Calculated values of net spin moment per atom and degree of spin polarisation near the Fermi level for crystals that contain sulfur

For 8 crystals that contain sulfur, the table gives the net spin moment per atom and degree of spin polarisation near the Fermi level. The values come from calculations with r2SCAN, carried out in VASP. The calculations start from structures relaxed with another method, PBE+D3(BJ). The mean atomic mass in the table comes from the chemical formula, not from the calculations.

```
crystal    structure  net moment per atom (μB)  degree of spin polarisation (%)  mean atomic mass (u)
Fe4Te3S         P4mm                      1.13                            26.40                  79.8
VWSe3S          P3m1                      0.16                            50.95                  84.0
Fe4Te3S         Pmm2                      1.20                            24.04                  79.8
TiReSe3S        P3m1                      0.11                            47.08                  83.8
Fe4Te3S         Amm2                      1.22                            20.68                  79.8
TiWTe2S2       P-6m2                      0.03                            38.23                  91.8
V2SeS3          P3m1                      0.31                            39.28                  46.2
Ti2VSe2S4       P3m1                      0.11                            46.34                  48.1
```

As a rule, a larger net spin moment per atom goes with a lower degree of spin polarisation near the Fermi level, though the rule need not hold for every pair. Compare VWSe3S with TiWTe2S2. The net spin moment per atom is 0.16 μB for VWSe3S and 0.03 μB for TiWTe2S2. The degree of spin polarisation near the Fermi level, however, is 50.95 % for VWSe3S and 38.23 % for TiWTe2S2, so it is higher for VWSe3S. The 3 crystals that contain iron have a mean degree of spin polarisation near the Fermi level of 23.71 %. The others average 44.38 %. Among these crystals, VWSe3S reaches the highest degree of spin polarisation near the Fermi level. The crystal with the lowest degree of spin polarisation near the Fermi level is Fe4Te3S (Amm2).